### Computed elastic constant C44, elastic constant C33, elastic constant C13 and Poisson's ratio of crystals that contain nitrogen

Here we have 7 crystals that contain nitrogen. Their elastic constant C44, elastic constant C33, elastic constant C13 and Poisson's ratio were computed with PET-OMAD-S, using UPET.

```
crystal          C44 (GPa)  C33 (GPa)  C13 (GPa)  Poisson's ratio
Hf2VN3 (P-3m1)       189.6     390.97      198.1            0.284
Zr2VCN2 (P3m1)       182.2     409.46      175.8            0.252
ZrCu2N2 (P-3m1)       85.9     158.02      153.4            0.315
TiNb2N3 (P-6m2)      147.2     663.29      143.3            0.244
ScAl2InN4 (I-4)       95.5     204.26      136.8            0.324
ZrTaCN (P4/mmm)       92.3     554.28      109.7            0.278
Sc4GaN5 (R-3m)        98.9     401.26       86.2            0.242
```

The highest Poisson's ratio in the table belongs to ScAl2InN4 (0.324), the lowest to Sc4GaN5 (0.242). The Poisson's ratio and the elastic constant C33 tend to move in opposite directions: where the Poisson's ratio is higher, the elastic constant C33 is mostly lower.

Look at ZrTaCN and Sc4GaN5 to see that the rule is not strict: ZrTaCN has a higher Poisson's ratio (0.278 against 0.242), but a higher elastic constant C33 (554.28 GPa against 401.26 GPa). The Poisson's ratio hardly separates TiNb2N3 (0.244) from Sc4GaN5 (0.242), while the elastic constant C33 does: 663.29 GPa for TiNb2N3, 401.26 GPa for Sc4GaN5.